Here are 12 crystals that contain copper. Their density of states near the Fermi level, bulk modulus, elastic constant C11 and Drude plasma energy were calculated with r2SCAN in the unnamed plane-wave code.

```
crystal            DOS within 0.2 eV of the Fermi level (states/eV per atom)  bulk modulus (GPa)  C11 (GPa)  Drude plasma energy (eV)
LaCu2 (P6/mmm)                                                          0.58               72.33        109                     5.259
InCu2Sb (P-6m2)                                                         0.29               88.04        129                     6.854
ScCu (CsCl type)                                                        0.63               96.28        143                     5.521
CaCu5 (P6/mmm)                                                          0.40              103.83        147                     6.590
Ti3Cu2Mo (P4/mmm)                                                       1.14              147.96        215                     4.288
AlCu2Pt (I-4m2)                                                         0.32              183.49        225                     7.131
Al3CuIr (P3m1)                                                          0.19              144.84        251                     5.192
Ta2CuRu (I4/mmm)                                                        0.67              229.26        255                     5.741
Ta2CuIr (I4/mmm)                                                        0.72              240.27        273                     5.659
Cu2AgRu (P3m1)                                                          0.75              173.39        277                     6.305
Al2CuIr (P4/mmm)                                                        0.25              184.56        283                     5.659
CuAgRhIr (P3m1)                                                         0.87              200.82        363                     5.859
```

In this set, the Drude plasma energy shows no clear trend with the density of states near the Fermi level. At 7.131 eV, the Drude plasma energy of AlCu2Pt is the highest here. The Drude plasma energy of Ti3Cu2Mo, 4.288 eV, is the lowest.